# Table: mean nearest-neighbour distance, effective electron mass and bulk modulus for crystals that contain germanium

For 8 crystals that contain germanium we calculated the mean nearest-neighbour distance, effective electron mass and bulk modulus with GFN1-xTB in tblite, and the results are in the table below.

```
crystal             mean nearest-neighbour distance (Å)  electron mass (mₑ)  bulk modulus (GPa)
ZrSi4GeN8 (C2/m)                                 1.8530               0.351               217.9
GeSiC2 (P-4m2)                                   1.9508               0.384               184.4
Si8GeSnC10 (C222)                                1.9399               0.415               196.2
GeSnC14 (Amm2)                                   1.6228               0.668               373.6
HfSi4GeN8 (F-43m)                                1.9327               0.410               193.4
Si10GeSn (Cm)                                    2.4199               0.340                81.7
Si3GeSnC5 (C222_1)                               1.9361               0.474               189.5
TiGe3C4 (P3m1)                                   1.9672               2.033               157.7
```

On the whole, the bulk modulus and the mean nearest-neighbour distance move in opposite directions: a higher bulk modulus tends to come with a smaller mean nearest-neighbour distance. The trend breaks for Si8GeSnC10 and HfSi4GeN8. Si8GeSnC10 has a bulk modulus of 196.2 GPa and HfSi4GeN8 one of 193.4 GPa, yet the mean nearest-neighbour distance is 1.9399 Å for Si8GeSnC10 and 1.9327 Å for HfSi4GeN8, so larger for Si8GeSnC10. Of all crystals in the table, GeSnC14 has the highest bulk modulus (373.6 GPa) and Si10GeSn the lowest bulk modulus (81.7 GPa).